### Calculated substitution energy, change in volume per atom and distance to the site's neighbours of point defects in crystals that contain zirconium

The table lists the substitution energy, change in volume per atom and distance to the site's neighbours of 7 point defects in crystals that contain zirconium, calculated with PBE+D3(BJ) in GPAW 26.7.0.

| crystal | crystal structure | defect | substitution energy (eV) | change in volume (%) | mean distance to neighbours (Å) |
|---|---|---|---|---|---|
| ZrTiS4 | P-3m1 | Br-doped, cell of 24 atoms | -0.09 | 1.05 | 2.743 |
| ZrTiI2N2 | Pmm2 | Se-doped, cell of 24 atoms | 1.65 | -1.31 | 2.722 |
| ZrHf2S6 | P-3m1 | Cl-doped, cell of 36 atoms | -0.30 | -0.08 | 2.660 |
| ZrMoS4 | R3m | Ta-doped, cell of 24 atoms | 0.76 | -1.71 | 2.450 |
| ZrSn3Se8 | P-3m1 | S-doped, cell of 36 atoms | -0.23 | -0.43 | 2.593 |
| Zr2HfSeS5 | P3m1 | Bi-doped, cell of 36 atoms | 2.24 | 0.50 | 3.111 |
| ZrS2 | CdI2 type | Br-doped, cell of 27 atoms | -0.03 | 1.07 | 2.798 |

The change in volume per atom mostly rose with the distance to the site's neighbours across the table. Se-doped ZrTiI2N2 (distance to the site's neighbours 2.722 Å, change in volume per atom -1.31 %) and Cl-doped ZrHf2S6 (distance to the site's neighbours 2.660 Å, change in volume per atom -0.08 %) did not fit: the crystal with the larger distance to the site's neighbours had the smaller change in volume per atom. Br-doped ZrS2 had the largest change in volume per atom, at 1.07 %, and Ta-doped ZrMoS4 the smallest, at -1.71 %. For Br-doped ZrTiS4 the distance to the site's neighbours was 2.743 Å and the change in volume per atom 1.05 %. For Se-doped ZrTiI2N2 the distance to the site's neighbours was close, at 2.722 Å, but the change in volume per atom was -1.31 %. Defect energies were given for neutral defects, with atoms exchanged against the pure elements.